Computed band gaps across crystals that contain zinc

Set: 10 crystals that contain zinc. Quantities: band gaps. Source: rev-vdW-DF2 calculations in VASP. Geometry relaxation was done separately, using rVV10. Mean atomic mass is a property of the formula, not an output of the calculations.

```
crystal     structure  band gap (eV)  mean atomic mass (u)
ZnSn3O4          Pmm2          0.768                 60.69
MgZnSn2O4      P4/nmm          1.402                 48.89
ZnIn2P2Cl2        R3m          0.000                 61.12
ZnGeSn2O4      P4/nmm          0.865                 54.93
ZnGeSn2O4          Pm          0.743                 54.93
ZnIn2P2Br2        R3m          0.000                 73.83
ZnAl2P2I2         R3m          0.000                 62.16
ZnGe3O4          Pmm2          0.987                 43.41
ZnIn2P2I2         R3m          0.000                 87.25
ZnGe2SnO4        Pmm2          1.330                 49.17
```

In most cases, where the mean atomic mass is higher, the band gap is smaller. Not all pairs follow the trend. ZnSn3O4 has a higher mean atomic mass than ZnGeSn2O4 (Pm) (60.69 u vs. 54.93 u). Its band gap is larger, though: 0.768 eV vs. 0.743 eV. Split the table by whether the crystals contain oxygen. The 6 that do have a mean band gap of 1.016 eV. The others have 0.000 eV.